Calculated bulk modulus and elastic constant C33 of crystals that contain zinc

The following table covers 8 crystals that contain zinc. Their bulk modulus and elastic constant C33 are not measured values but results of PBEsol calculations that I carried out with the unnamed code.

| crystal | structure | bulk modulus (GPa) | C33 (GPa) |
|---|---|---|---|
| SrMg2ZnIn | I4mm | 39 | 60.1 |
| ZnBeTe2 | I-42d | 55 | 82.3 |
| ZnPbSeS | P4/mmm | 63 | 151.8 |
| Mg2Zn2CdS5 | R3m | 65 | 114.3 |
| ZnAlSeN | R3m | 110 | 233.5 |
| ZnCuO2 | P3m1 | 149 | 218.8 |
| ZnGeO3 | R-3 | 185 | 262.4 |
| HfZn2SiO6 | R3 | 221 | 282.2 |

A higher bulk modulus usually goes together with a higher elastic constant C33 in this table. The tendency does not hold for Mg2Zn2CdS5 and ZnPbSeS. The bulk modulus is 65 GPa for Mg2Zn2CdS5 and 63 GPa for ZnPbSeS, so it is higher for Mg2Zn2CdS5, whereas the elastic constant C33 of Mg2Zn2CdS5 (114.3 GPa) is lower than that of ZnPbSeS (151.8 GPa). Of the crystals in the table, HfZn2SiO6 has the highest bulk modulus (221 GPa) and SrMg2ZnIn the lowest (39 GPa).

Not all of these crystals are necessarily possible to make, and calculations of this kind do not settle the question. Some exist only on paper.